## A comparison of crystals of space group Pm by formation energy, bulk modulus and shear modulus

I used MACE with MACE-MPA-0 to calculate the formation energy, bulk modulus and shear modulus for 17 crystals of space group Pm. The table gives the values I obtained.

```
crystal	formation energy (eV/atom)	bulk modulus (GPa)	shear modulus (GPa)
AlGa3P2N2	-0.414	85.49	44
Sc3Al3Ga2N8	-1.255	151.69	68
Zr4HfAlN6	-1.571	241.31	128
CoNi6PtSi4	-0.532	185.77	63
NbV2CN2	-0.586	269.68	78
NiPdIr2Si3Ge	-0.521	172.79	73
Ta3Nb3C4N2	-0.427	268.15	77
LiAgCO3	-1.411	33.57	10
Fe5Ni4Pt3	-0.132	190.24	80
MgCdO2	-1.911	94.24	29
AlGa2InAs2N2	-0.293	75.53	33
Mg3CdHg4O8	-1.287	65.23	20
Ni2PtRuSi2Ge2	-0.435	161.95	63
Ga6SbAs2P3	-0.335	67.90	36
Fe2NiPdB4	-0.160	232.19	94
NiPd2RuSi4	-0.542	161.43	71
HfTiNb4Mn2P4	-0.828	166.80	77
```

Of all the crystals in the table, Fe5Ni4Pt3 has the highest formation energy (-0.132 eV/atom) and MgCdO2 the lowest (-1.911 eV/atom). I could not find any clear relation between the shear modulus and the formation energy in this table. The mean formation energy is -1.536 eV/atom among the 3 crystals that contain oxygen and -0.574 eV/atom among those that do not.